# Band gaps of crystals of 5 elements, as calculated

For 17 crystals of 5 elements we calculated the band gaps with r2SCAN in GPAW 26.7.0, and the table collects the results. The crystal structures were relaxed beforehand with PBEsol, and these calculations start from those structures. Keep in mind that the mean atomic mass comes from the formula, not from the calculations.

```
crystal	structure	band gap (eV)	mean atomic mass (u)
Ni2Pd2PtRuSi3	Amm2	0.00	78.96
Mn2AlInCd2Cu2	P4mm	0.00	75.45
Sc2ZrAs2SeS	Pmmm	0.00	63.14
CoNiPd2Si2Ge2	Pm	0.00	66.49
AlGaIn2Sb2As2	Pmm2	0.25	89.96
Cs2InAgBr2Cl4	I4/mmm	1.04	79.01
Cs2GeSnI4Br2	Pmmm	1.11	112.46
AlGa4InAs2P4	Cm	1.67	57.87
ScGaInBN4	P2/m	1.78	37.04
ZrTiSnPbO6	Pmm2	1.85	56.10
Y3AgTeSeS3	P-6	1.95	75.26
MgZn2CdSe2S2	P2	2.15	61.19
LaTiAlPbO6	F-43m	2.91	51.70
BaSrZrTiO6	Pmm2	2.95	46.00
MgSc2Ga2CdO8	Pm	3.01	35.29
CaZrTiPbO6	Aem2	3.10	48.24
SrLaTiAlO6	F-43m	3.37	39.74
```

Group the crystals into those that contain oxygen, 6 of them, and the others. The mean band gap is 2.87 eV for the first group and 0.90 eV for the second. The band gap and the mean atomic mass mostly pull in opposite directions here. Where the band gap is larger, the mean atomic mass is usually lower. Not every pair fits. For Cs2GeSnI4Br2 the band gap is 1.11 eV and for Sc2ZrAs2SeS it is 0.00 eV, so Cs2GeSnI4Br2 is ahead there. Its mean atomic mass, however, is higher: 112.46 u for Cs2GeSnI4Br2, 63.14 u for Sc2ZrAs2SeS.